# Computed surface energy and mean nearest-neighbour distance for films with (010) faces

Each row is one of 16 films with (010) faces, with its surface energy and mean nearest-neighbour distance as calculated with MACE-MPA-0 in MACE.

```
crystal         crystal structure    film  surface energy (J/m²)  mean nearest-neighbour distance (Å)
TlAgTe(010)                  Pnma   9.9 Å                   0.18                                2.912
TaMo(010)                    Cmmm  14.0 Å                   2.71                                2.748
TiGe2(010)                   Fddd   8.5 Å                   1.34                                2.630
VNiPt(010)                   Imm2   9.1 Å                   2.56                                2.544
NiSb2(010)                   Pnnm   9.6 Å                   0.60                                2.528
Nb2AsP(010)                  Imm2   8.6 Å                   2.15                                2.522
CoNiRu(010)                  Pmm2   5.3 Å                   2.57                                2.480
FeCo(010)                  P2_1/m   8.0 Å                   2.43                                2.392
CrP(010)                     Pnma   6.0 Å                   1.91                                2.272
HfTiN(010)                   Cmmm  11.2 Å                   2.33                                2.118
Ta6CN5(010)                  Amm2   9.1 Å                   2.32                                2.026
Sc2HfGeO7(010)                 Cm   8.8 Å                   1.10                                1.891
Ga3AlN4(010)                   Cm   6.3 Å                   1.67                                1.873
ZrGeO4(010)                P2_1/m   5.6 Å                   0.97                                1.849
TiO2(010)                    Pbca   9.3 Å                   0.74                                1.843
Si2N2O(010)                Cmc2_1   8.2 Å                   1.96                                1.653
```

Nothing in the table has a mean nearest-neighbour distance above that of TlAgTe(010), 2.912 Å, or below that of Si2N2O(010), 1.653 Å. As for mean nearest-neighbour distance and surface energy, I can't see a clear link between them in these numbers. Now NiSb2(010) and CoNiRu(010) are almost equal in mean nearest-neighbour distance, 2.528 Å and 2.480 Å, yet their surface energy differs clearly, 0.60 J/m² against 2.57 J/m².